## Calculated band gap and volume per atom for crystals that contain oxygen

Here are 12 crystals that contain oxygen with their band gap and volume per atom, calculated with PBEsol using VASP.

```
crystal    structure  band gap (eV)  volume per atom (Å³)
CO2           P6_322          5.530                 8.759
TiSi3O8         P3m1          4.279                18.764
Zr3TiO8         C222          2.951                13.492
KSrZrNbO6      F-43m          2.330                13.415
SiSn3O8         P3m1          1.877                25.338
HfWN2O2         C2/m          1.111                13.646
Ba3LiRuO6       R-3c          0.363                15.075
HgGeO3          R-3c          0.000                10.756
HfNb3O8         Pmmm          0.000                11.870
BaReO3      P6_3/mmc          0.000                14.891
HfTiRu2O8       P2/m          0.000                10.933
Ca4AgAuO6       C2/m          0.000                13.452
```

The volume per atom and the band gap don't seem to be related in any clear way here.